What follows is a table of density of states near the Fermi level and mean nearest-neighbour distance for 18 crystals of three elements, computed with vdW-DF-cx in Quantum ESPRESSO.

```json
[
  {"crystal": "Al4PN3", "structure": "Amm2", "DOS within 0.2 eV of the Fermi level (states/eV per atom)": 0.06, "mean nearest-neighbour distance (Å)": 1.9715},
  {"crystal": "CdAg2Au", "structure": "Heusler", "DOS within 0.2 eV of the Fermi level (states/eV per atom)": 0.27, "mean nearest-neighbour distance (Å)": 2.8335},
  {"crystal": "CaAu2Si2", "structure": "I4/mmm", "DOS within 0.2 eV of the Fermi level (states/eV per atom)": 0.28, "mean nearest-neighbour distance (Å)": 2.5952},
  {"crystal": "Li2InAg", "structure": "F-43m", "DOS within 0.2 eV of the Fermi level (states/eV per atom)": 0.32, "mean nearest-neighbour distance (Å)": 2.8259},
  {"crystal": "Hf3TiN4", "structure": "Pm-3m", "DOS within 0.2 eV of the Fermi level (states/eV per atom)": 0.37, "mean nearest-neighbour distance (Å)": 2.2221},
  {"crystal": "Nb2GeC", "structure": "P6_3/mmc", "DOS within 0.2 eV of the Fermi level (states/eV per atom)": 0.38, "mean nearest-neighbour distance (Å)": 2.3242},
  {"crystal": "Zr3TiN4", "structure": "Pm-3m", "DOS within 0.2 eV of the Fermi level (states/eV per atom)": 0.39, "mean nearest-neighbour distance (Å)": 2.2477},
  {"crystal": "Ta2SiGe", "structure": "Pmmm", "DOS within 0.2 eV of the Fermi level (states/eV per atom)": 0.43, "mean nearest-neighbour distance (Å)": 2.6082},
  {"crystal": "Hf2SiGe", "structure": "Pmmm", "DOS within 0.2 eV of the Fermi level (states/eV per atom)": 0.43, "mean nearest-neighbour distance (Å)": 2.7111},
  {"crystal": "Nb2InC", "structure": "P6_3/mmc", "DOS within 0.2 eV of the Fermi level (states/eV per atom)": 0.45, "mean nearest-neighbour distance (Å)": 2.3874},
  {"crystal": "YPd2Si2", "structure": "I4/mmm", "DOS within 0.2 eV of the Fermi level (states/eV per atom)": 0.49, "mean nearest-neighbour distance (Å)": 2.5282},
  {"crystal": "La3InN", "structure": "Pm-3m", "DOS within 0.2 eV of the Fermi level (states/eV per atom)": 0.53, "mean nearest-neighbour distance (Å)": 2.7496},
  {"crystal": "NbNiS4", "structure": "P-6m2", "DOS within 0.2 eV of the Fermi level (states/eV per atom)": 0.55, "mean nearest-neighbour distance (Å)": 2.3593},
  {"crystal": "RuWN2", "structure": "P3m1", "DOS within 0.2 eV of the Fermi level (states/eV per atom)": 0.57, "mean nearest-neighbour distance (Å)": 2.0110},
  {"crystal": "CaNi2Si2", "structure": "I4/mmm", "DOS within 0.2 eV of the Fermi level (states/eV per atom)": 0.58, "mean nearest-neighbour distance (Å)": 2.4429},
  {"crystal": "YNi2Si2", "structure": "I4/mmm", "DOS within 0.2 eV of the Fermi level (states/eV per atom)": 0.61, "mean nearest-neighbour distance (Å)": 2.4326},
  {"crystal": "WMoN2", "structure": "P3m1", "DOS within 0.2 eV of the Fermi level (states/eV per atom)": 0.65, "mean nearest-neighbour distance (Å)": 1.9838},
  {"crystal": "YFe2Si2", "structure": "I4/mmm", "DOS within 0.2 eV of the Fermi level (states/eV per atom)": 0.88, "mean nearest-neighbour distance (Å)": 2.4065}
]
```

If you sort the crystals by mean nearest-neighbour distance, the density of states near the Fermi level jumps around without any clear trend. The 3 crystals that contain yttrium have a mean density of states near the Fermi level of 0.66 states/eV per atom, the others one of 0.42 states/eV per atom.

Of the crystals in the table, YFe2Si2 has the highest density of states near the Fermi level (0.88 states/eV per atom) and Al4PN3 the lowest density of states near the Fermi level (0.06 states/eV per atom). The mean nearest-neighbour distance is almost identical for Al4PN3 and WMoN2, at 1.9715 Å and 1.9838 Å. Their density of states near the Fermi level is not: 0.06 states/eV per atom for Al4PN3 and 0.65 states/eV per atom for WMoN2.